For this comparison I took 9 crystals of space group P4/mmm that contain selenium and calculated their lattice parameter a and density with PBE, using ABINIT 10.8.3. Unlike the other values, the mean atomic mass comes straight from the chemical formula.

```
crystal   mean atomic mass (u)  a (Å)  density (g/cm³)
BaSrSeO                     80  4.179              4.8
SnPbSeS                    109  4.264              6.6
Pb2SeS                     131  4.328              7.6
GeSnSe2                     87  4.159              5.7
CdSnSe2                     97  4.171              6.3
Cd3SnSe4                    96  4.123              6.5
CdSnSeS                     86  4.122              5.9
TiPbSeO2                    73  4.013              7.2
GeSnSeS                     76  4.104              5.2
```

Crystals with a larger lattice parameter a mostly turn out to have a higher mean atomic mass as well. BaSrSeO and Cd3SnSe4 break the pattern. With 4.179 Å, BaSrSeO has the larger lattice parameter a (against 4.123 Å for Cd3SnSe4), while its mean atomic mass of 80 u is lower than the 96 u of Cd3SnSe4. Of all the crystals in the table, Pb2SeS has the largest lattice parameter a, 4.328 Å. The smallest lattice parameter a, 4.013 Å, belongs to TiPbSeO2.